Let us work through a set of 9 point defects in crystals that contain aluminium. Their maximum gap near the Fermi level, outward shift of the neighbours and maximum shift of a host atom were calculated with the unnamed code at the r2SCAN level and are listed below.

```
crystal       crystal structure                                                                  defect  max. gap near the Fermi level (eV)  mean outward shift of neighbours (Å)  max. shift of a host atom (Å)
AlN                 zinc blende                                            Al vacancy, cell of 53 atoms                               2.142                                   0.2                          0.206
InAlN2                    I-42d                                     Al-on-In antisite, cell of 32 atoms                               1.946                                  -0.2                          0.196
ScAl3N4                   Pm-3m                              N vacancy (next to 6 Al), cell of 31 atoms                               2.580                                   0.1                          0.067
Ga3AlAs4                  P-43m                                            Al vacancy, cell of 63 atoms                               1.164                                  -0.2                          0.194
GaAlN2                     P3m1                              Al vacancy (site 1 of 3), cell of 47 atoms                               1.227                                   0.2                          0.280
Al2Ga4As3P3                  P1                        P-on-Ga antisite (site 2 of 4), cell of 36 atoms                               0.436                                   0.1                          0.102
Al2In2Sb3As                  Pm                              Al vacancy (site 1 of 4), cell of 31 atoms                               0.261                                  -0.3                          0.469
AlCuO2                 P6_3/mmc  Al vacancy, −2.4% biaxial strain in the (0001) plane, cell of 31 atoms                               1.826                                   0.1                          0.126
Al3Ga3Bi2As4                 Cm                       Ga-on-As antisite (site 2 of 2), cell of 48 atoms                               0.369                                   0.0                          0.117
```

If we sort by maximum shift of a host atom, the Al vacancy in Al2In2Sb3As comes out on top with 0.469 Å and the N vacancy in ScAl3N4 ends up last with 0.067 Å. If we sort the crystals by maximum shift of a host atom, the maximum gap near the Fermi level values come out in no recognisable order.